# Computed minimum direct gaps of selected crystals that contain chlorine

Listed here are 7 crystals that contain chlorine with their minimum direct gaps. The values were calculated with r2SCAN, using Quantum ESPRESSO 7.5. Structural relaxation had been carried out earlier with PBE+D3(BJ). Unlike the other columns, the mean atomic mass comes from the formula rather than from the calculations.

| crystal | structure | mean atomic mass (u) | minimum direct gap (eV) |
|---|---|---|---|
| NbBr2Cl2 | Cm | 65 | 1.151 |
| CdCl2 | fluorite | 61 | 2.873 |
| HfTiCl8 | P2 | 51 | 2.823 |
| ZrNCl | Pmmn | 47 | 2.265 |
| SrHCl | P4/nmm | 41 | 4.531 |
| TiCl4 | P2/c | 38 | 2.867 |
| AlCuCl2F2 | P4mm | 33 | 1.386 |

At one end of the range stands SrHCl, with a minimum direct gap of 4.531 eV. At the other stands NbBr2Cl2, with 1.151 eV. Within this set, knowing the mean atomic mass of a crystal says little about its minimum direct gap.